The effective electron mass and volume per atom shown below were computed for 11 crystals that contain indium using PBEsol in Quantum ESPRESSO. The mean atomic mass is not a result of the calculations but follows directly from the chemical formula.

```
crystal        structure  electron mass (mₑ)  mean atomic mass (u)  volume per atom (Å³)
AlIn4SbAs2P2          C2                0.03                 81.98                  26.9
GaIn4P5             Imm2                0.06                 68.39                  24.2
Al3Ga2InAs3P3         Cm                0.11                 54.41                  22.3
Ba2In2O5            Ima2                0.25                 64.92                  16.9
Y2AlInN4            P3m1                0.17                 46.96                  15.4
YIn2N3             P-3m1                0.13                 60.09                  13.1
In2O3               Pbcn                0.14                 55.53                  12.3
In2O3              P-3m1                0.13                 55.53                  12.3
InOF                R-3m                0.20                 49.94                  11.8
InHO2             Pmn2_1                0.24                 36.96                   9.8
Al3GaInB3N8           Pm                0.42                 25.62                   9.2
```

At one end of the range stands Al3GaInB3N8, with an effective electron mass of 0.42 mₑ, and at the other AlIn4SbAs2P2, with 0.03 mₑ. Crystals with a larger effective electron mass tend to have a smaller volume per atom. An example of an exception is provided by Ba2In2O5 and In2O3 (Pbcn). The effective electron mass is larger for Ba2In2O5 (0.25 mₑ) than for In2O3 (Pbcn) (0.14 mₑ), but the volume per atom is larger for Ba2In2O5, at 16.9 Å³ against 12.3 Å³. The 3 crystals that contain phosphorus have a mean effective electron mass of 0.07 mₑ, compared with 0.21 mₑ for the rest.